**The density, volume per atom and formation energy of crystals that contain molybdenum**

Each of the 10 crystals that contain molybdenum in the table has its density, volume per atom and formation energy from a calculation with rVV10, run in the unnamed code.

```
crystal,structure,density (g/cm³),volume per atom (Å³),formation energy (eV/atom)
NbWMo2Te8,P-6m2,7.64,26.96,-0.1696
WMoSe3S,P3m1,7.37,20.61,-0.6148
PtMo3Se8,Pmm2,7.08,21.79,-0.3673
MoSn3Se8,P-3m1,5.86,25.61,-0.2551
Ti2MoSe6,C2/m,5.63,21.82,-0.8278
VMo3Te2S6,Pm,5.27,20.65,-0.7082
MoO3,P2_1/m,4.63,12.92,-2.0863
MoO3,P2_1/c,4.48,13.35,-2.1120
VMo3S8,Pm,4.47,18.44,-0.8318
VMoO5,P4/n,4.04,13.32,-2.3007
```

The largest volume per atom belongs to NbWMo2Te8 (26.96 Å³), the smallest volume per atom to MoO3 (P2_1/m) (12.92 Å³). The volume per atom and the formation energy tend to rise together: a larger volume per atom usually comes with a higher formation energy. Ti2MoSe6 and WMoSe3S go against the tendency. With 21.82 Å³ against 20.61 Å³, the volume per atom of Ti2MoSe6 is larger, while its formation energy, -0.8278 eV/atom, is lower than that of WMoSe3S, -0.6148 eV/atom. The 3 crystals that contain oxygen have a mean volume per atom of 13.20 Å³, the others one of 22.27 Å³.